Here we collect 16 crystals that contain selenium and their band gap and formation energy. Every value was calculated with PBEsol, using Quantum ESPRESSO 7.5.

```
crystal               band gap (eV)  formation energy (eV/atom)
Cu8SeSO2 (F-43m)              1.179                      -0.145
Cu2GeSe3 (Cm)                 0.000                      -0.172
Cu3SeS2 (P-6m2)               0.000                      -0.196
InCuSe2 (P3m1)                0.000                      -0.346
Cd3Hg4Se3S4 (R3m)             0.000                      -0.352
Zn2SeS (P-6m2)                0.000                      -0.448
CaMgW2Se8 (I-4)               0.000                      -0.449
Zn3Cd2Se5 (R3m)               0.655                      -0.596
CsRbTeSe4 (Cm)                0.823                      -0.633
AlAgSeS (I2_12_12_1)          1.460                      -0.662
ScGaGeSe4 (I-4m2)             0.000                      -0.721
Mg3HgTe2SeS (P3m1)            0.493                      -0.823
TiMoSeS (P3m1)                0.000                      -0.842
ScAuSe2 (P3m1)                0.000                      -0.897
Zr8Te3SeN8 (Imm2)             0.000                      -1.611
Ca2SeSO2 (R3m)                0.000                      -1.726
```

The formation energy and the band gap show no obvious trend against each other in this set. Of all crystals in the table, Cu8SeSO2 has the highest formation energy (-0.145 eV/atom) and Ca2SeSO2 the lowest formation energy (-1.726 eV/atom).